### Calculated density, minimum direct gap and mean nearest-neighbour distance for crystals of space group Pm

The table lists the density, minimum direct gap and mean nearest-neighbour distance of 12 crystals of space group Pm, calculated with PBE in GPAW 26.7.0.

| crystal | density (g/cm³) | minimum direct gap (eV) | mean nearest-neighbour distance (Å) |
|---|---|---|---|
| AlInB2N4 | 4.35 | 0.819 | 1.62 |
| In2SiGeO7 | 5.16 | 1.781 | 1.77 |
| Y2SiGeO7 | 4.31 | 4.152 | 1.79 |
| ZrSi7C8 | 3.54 | 1.661 | 1.91 |
| KLiTe2H2 | 2.91 | 2.313 | 2.03 |
| Lu3InO6 | 8.52 | 2.075 | 2.16 |
| TaSbS5 | 3.01 | 0.411 | 2.32 |
| Si5GeSn2 | 3.84 | 0.409 | 2.43 |
| Ga2In2SeS3 | 4.54 | 1.655 | 2.47 |
| Al4Te2SeS | 3.37 | 1.546 | 2.50 |
| Ga4Te2SeS | 4.55 | 1.188 | 2.50 |
| CsLaAl2As2 | 3.74 | 0.393 | 2.84 |

No crystal in the table exceeds the density of Lu3InO6, which is 8.52 g/cm³, and none falls below that of KLiTe2H2, which is 2.91 g/cm³. In this set of crystals, density and minimum direct gap appear to be unrelated.

A calculated result does not establish that a crystal can be made, and some of the crystals considered here exist only on paper.